Band gap, density of states near the Fermi level and formation energy of crystals that contain chlorine

This table gathers calculated values of band gap, density of states near the Fermi level and formation energy for 9 crystals that contain chlorine. The calculations used PBE and were run in Quantum ESPRESSO.

| crystal | band gap (eV) | DOS within 0.2 eV of the Fermi level (states/eV per atom) | formation energy (eV/atom) |
|---|---|---|---|
| Ni3Sn2PCl (R3m) | 0.00 | 0.5 | −0.283 |
| LiAgCl3 (R3c) | 0.00 | 0.5 | −0.946 |
| CuCl2 (P2_1/c) | 0.00 | 0.6 | −0.472 |
| LiInAsCl (P-6m2) | 0.00 | 1.1 | −0.409 |
| Mg2SnPCl3 (P4/mmm) | 0.00 | 0.1 | −1.040 |
| ScCl2 (fluorite) | 0.00 | 1.9 | −1.629 |
| Ti2NCl (P-6m2) | 0.00 | 0.5 | −1.045 |
| MgNiPCl (I-4m2) | 0.00 | 0.8 | −0.453 |
| CdNiPCl (I-4m2) | 0.00 | 0.7 | −0.031 |

Here the density of states near the Fermi level and the formation energy appear largely unrelated. Among these crystals, CdNiPCl has the highest formation energy (−0.031 eV/atom) and ScCl2 the lowest (−1.629 eV/atom).

PBE usually gives band gaps below the measured ones.